## Calculated electron affinity, ionisation energy and minimum direct gap of sheets that contain sulfur

The electron affinity, ionisation energy and minimum direct gap shown here for 6 sheets that contain sulfur were not measured but calculated, with PBEsol as implemented in GPAW. The crystal structures had been relaxed beforehand with r2SCAN+D3(BJ).

| crystal | form | electron affinity (eV) | ionisation energy (eV) | minimum direct gap (eV) |
|---|---|---|---|---|
| WMoSe3S | 2 layers | 3.77 | 4.908 | 1.54 |
| MoS2 | single layer | 4.32 | 5.986 | 1.69 |
| TiSn2S6 | 2 layers | 5.94 | 6.420 | 0.88 |
| HfSeS | 3 layers | 5.23 | 5.763 | 0.59 |
| HfTiS4 | 2 layers | 5.78 | 6.095 | 0.32 |
| InS | 2 layers | 4.76 | 6.095 | 1.37 |

On the whole, the minimum direct gap decreased as the electron affinity increased, so that crystals with a larger electron affinity mostly had a smaller minimum direct gap. An exception to this tendency was MoS2: its electron affinity was larger than that of WMoSe3S (4.32 eV against 3.77 eV), yet its minimum direct gap was larger (1.69 eV against 1.54 eV).